# Defect formation energy and maximum gap near the Fermi level for a set of point defects in crystals that contain arsenic

For 17 point defects in crystals that contain arsenic, the defect formation energy and maximum gap near the Fermi level were calculated with PBEsol using VASP 6.6.1. The results are given below.

| crystal | crystal structure | defect | defect formation energy (eV) | max. gap near the Fermi level (eV) |
|---|---|---|---|---|
| ScAsO4 | I4_1/amd | As vacancy, cell of 35 atoms | 7.83 | 1.396 |
| Al3GaAs2P2 | Cm | P-on-As antisite (next to 2 Al and 2 Ga), cell of 32 atoms | -0.21 | 1.357 |
| Al2AsP | Pmn2_1 | As-on-P antisite, cell of 32 atoms | 0.29 | 1.213 |
| Al3SbAs2 | I-4m2 | As-on-Sb antisite, cell of 30 atoms | -0.75 | 1.179 |
| AlGa2As2P | Pm | As-on-P antisite (next to 3 Al and 1 Ga), cell of 24 atoms | 0.27 | 0.989 |
| Al4Sb3As | I-42m | Sb-on-As antisite, cell of 32 atoms | 0.65 | 0.961 |
| AlGa2As3 | Imm2 | Al-on-Ga antisite, cell of 30 atoms | -0.24 | 0.915 |
| AlGa3AsP3 | R3m | Ga vacancy (site 2 of 3), cell of 31 atoms | 3.24 | 0.869 |
| AlGa5As4P2 | R3 | Al-on-Ga antisite (next to 4 As), cell of 24 atoms | -0.23 | 0.853 |
| Ga2AsP | R3m | Cu interstitial, cell of 29 atoms | 1.96 | 0.790 |
| AlAs | wurtzite | Al interstitial, cell of 37 atoms | 3.64 | 0.787 |
| AlIn4AsP4 | R3m | Li interstitial, cell of 31 atoms | 0.03 | 0.637 |
| Ga3AlAs4 | Cm | As vacancy (site 4 of 4), +1% biaxial strain in the (001) plane, cell of 31 atoms | 3.40 | 0.491 |
| Ga3SbAsP | Imm2 | P-on-Sb antisite, cell of 30 atoms | -0.69 | 0.337 |
| Ga2In2AsP3 | Pmm2 | In vacancy (next to 2 As and 2 P), cell of 31 atoms | 3.21 | 0.308 |
| In3AsP2 | I-4m2 | P-on-As antisite, cell of 30 atoms | -0.04 | 0.254 |
| AlIn4As4P | Cm | Al-on-In antisite (site 2 of 4), cell of 30 atoms | -0.46 | 0.211 |

At 1.396 eV, the maximum gap near the Fermi level of the As vacancy in ScAsO4 is the largest in the set. That of the Al-on-In antisite in AlIn4As4P, 0.211 eV, is the smallest. The maximum gap near the Fermi level varies without clear dependence on the defect formation energy in this table. The defect formation energy of the Ga vacancy in AlGa3AsP3 (3.24 eV) is close to that of the In vacancy in Ga2In2AsP3 (3.21 eV), whereas the maximum gap near the Fermi level differs markedly, at 0.869 eV and 0.308 eV. Crystals that contain indium, 4 in number, average a maximum gap near the Fermi level of 0.352 eV. The rest average 0.934 eV.

The defects considered are neutral. Their energies are given relative to the pure elements as the source and sink of atoms.